# Crystals of space group Pn-3m that contain oxygen: density and lattice parameter a

This table covers density and lattice parameter a for 10 crystals of space group Pn-3m that contain oxygen. The numbers come from calculations. They were run in MACE with MACE-MPA-0. The mean atomic mass is not a calculated result. It follows from the formula.

```json
[
  {"crystal": "Rb3LiO2", "density (g/cm³)": 3.4, "mean atomic mass (u)": 49.22, "a (Å)": 6.6012},
  {"crystal": "K3LiO2", "density (g/cm³)": 2.1, "mean atomic mass (u)": 26.04, "a (Å)": 6.2399},
  {"crystal": "LiAg3O2", "density (g/cm³)": 6.7, "mean atomic mass (u)": 60.42, "a (Å)": 5.6464},
  {"crystal": "Na3LiO2", "density (g/cm³)": 2.2, "mean atomic mass (u)": 17.98, "a (Å)": 5.4270},
  {"crystal": "In2O", "density (g/cm³)": 6.1, "mean atomic mass (u)": 81.88, "a (Å)": 5.1086},
  {"crystal": "Zr2HO3", "density (g/cm³)": 5.8, "mean atomic mass (u)": 38.58, "a (Å)": 5.0976},
  {"crystal": "LiCu3O2", "density (g/cm³)": 5.8, "mean atomic mass (u)": 38.26, "a (Å)": 5.0850},
  {"crystal": "Ag2O", "density (g/cm³)": 6.8, "mean atomic mass (u)": 77.25, "a (Å)": 4.8336},
  {"crystal": "Cu2O", "density (g/cm³)": 6.0, "mean atomic mass (u)": 47.70, "a (Å)": 4.2918},
  {"crystal": "Li2O", "density (g/cm³)": 1.3, "mean atomic mass (u)": 9.96, "a (Å)": 4.2408}
]
```

The lattice parameter a and the mean atomic mass show no clear relation in this table. Here the lattice parameter a grows steadily: Na3LiO2 5.4270 Å, K3LiO2 6.2399 Å, Rb3LiO2 6.6012 Å. The only change is one element, going down its group. Rb3LiO2 has the largest lattice parameter a in the table, at 6.6012 Å. Li2O has the smallest, at 4.2408 Å.